**A table of change in volume per atom and distance to the site's neighbours for point defects in crystals that contain germanium**

For 15 point defects in crystals that contain germanium, the change in volume per atom and distance to the site's neighbours given below were calculated with GFN1-xTB in tblite.

\begin{tabular}{lrrrr}
\hline
crystal & crystal structure & defect & change in volume (\%) & mean distance to neighbours (Å) \\
\hline
Ge7Sn3 & Cm & 16.7\% Sb & -0.063 & 2.72 \\
Ge5Sn3 & P3m1 & 8.33\% In & -0.913 & 2.70 \\
SiGe5C2 & P-42m & In-doped, cell of 32 atoms & 0.550 & 2.61 \\
SiGe2Sn3 & P3m1 & 12.5\% P & -0.294 & 2.60 \\
Si3Ge10Sn3 & Imm2 & As-doped, cell of 32 atoms & -1.182 & 2.55 \\
Si5Ge4Sn & Imm2 & 10\% Ga & 1.635 & 2.53 \\
Ge3Sn & R3m & 4.76\% P & -0.177 & 2.51 \\
Si3Ge2C & P3m1 & 8.33\% Ga, +2.25\% biaxial strain in the (0001) plane & 0.879 & 2.51 \\
GeSn & R-3m & 25\% P & -2.369 & 2.50 \\
SiGe2Sn & R3m & Al-doped, +3\% biaxial strain in the (0001) plane, cell of 28 atoms & -0.347 & 2.50 \\
Si4Ge5Sn3 & P3m1 & 11.1\% Al & -0.773 & 2.48 \\
Si3Ge3Sn2 & P3m1 & 16.7\% As & 0.464 & 2.46 \\
Ge2Sn & P3m1 & B-doped, cell of 24 atoms & -3.965 & 2.25 \\
Si3Ge5Sn2 & Cm & B-doped, cell of 30 atoms & -2.938 & 2.19 \\
Si5GeSnC5 & P3m1 & Ga-doped, cell of 36 atoms & 0.787 & 2.16 \\
\hline
\end{tabular}

The distance to the site's neighbours ranges from 2.16 Å for Ga-doped Si5GeSnC5 to 2.72 Å for Ge7Sn3 with 16.7% Sb. Across the table, the distance to the site's neighbours varies without evident dependence on the change in volume per atom.